**Interlayer binding energy, layer spacing and band gap of sheets that contain sulfur**

Each row of the table is one of 8 sheets that contain sulfur, and the columns give the interlayer binding energy, layer spacing and band gap. These values were obtained by calculation with LDA in CP2K.

```json
[
  {"crystal": "ScGaS3", "form": "parallel, S over S", "binding energy of the two layers (J/m²)": 0.125, "layer spacing (Å)": 9.4743, "band gap (eV)": 0.0},
  {"crystal": "GeSb2S4", "form": "parallel, S over Sb", "binding energy of the two layers (J/m²)": 0.238, "layer spacing (Å)": 12.4839, "band gap (eV)": 0.0},
  {"crystal": "GaSbSe2S", "form": "turned 180°, Se over Sb", "binding energy of the two layers (J/m²)": 0.212, "layer spacing (Å)": 9.0578, "band gap (eV)": 0.4},
  {"crystal": "ZrS2", "form": "turned 180°, S over a deeper S", "binding energy of the two layers (J/m²)": 0.257, "layer spacing (Å)": 5.7115, "band gap (eV)": 0.9},
  {"crystal": "MoS2", "form": "turned 180°, S over a hollow", "binding energy of the two layers (J/m²)": 0.332, "layer spacing (Å)": 5.9926, "band gap (eV)": 1.2},
  {"crystal": "In2SeS", "form": "turned 180°, S over Se", "binding energy of the two layers (J/m²)": 0.077, "layer spacing (Å)": 8.8783, "band gap (eV)": 1.2},
  {"crystal": "SnS2", "form": "turned 180°, S over Sn", "binding energy of the two layers (J/m²)": 0.219, "layer spacing (Å)": 5.6486, "band gap (eV)": 1.3},
  {"crystal": "Ga2SeS", "form": "parallel, Se over Ga", "binding energy of the two layers (J/m²)": 0.154, "layer spacing (Å)": 7.7523, "band gap (eV)": 1.7}
]
```

A crystal with a larger band gap will, more often than not, have a smaller layer spacing. Not every pair follows this rule. Ga2SeS has a larger band gap than ZrS2 (1.7 eV against 0.9 eV), yet its layer spacing is larger: 7.7523 Å against 5.7115 Å.